Computed band gaps for crystals that contain oxygen

Listed below are the band gaps of 9 crystals that contain oxygen, as calculated with LAK in VASP. These calculations start from structures that had already been relaxed with PBE. Mean atomic masses are derived from the formulas and do not come from the calculations.

```
crystal      structure  mean atomic mass (u)  band gap (eV)
CsW2O6           Fd-3m                    66          0.000
TiNbPb2O6       P4/mmm                    65          0.000
PbTiO3          I4/mcm                    61          2.137
Sr2Ti2Se3O3       Cmmm                    56          0.355
BaZrAl2O6          R32                    38          3.522
TiGe3O8           C2/m                    33          2.316
ZnSO4            F-43m                    27          4.938
NiCO3             R-3c                    24          3.329
Mg6ZnO7           R-3m                    23          4.295
```

Of the entries, 4 contain titanium. Their mean band gap is 1.202 eV, while the remaining crystals average 3.217 eV. Crystals with a larger band gap mostly have a lower mean atomic mass, though not every pair follows this. Against this tendency, PbTiO3 has a larger band gap than Sr2Ti2Se3O3 (2.137 eV against 0.355 eV) but a higher mean atomic mass (61 u against 56 u).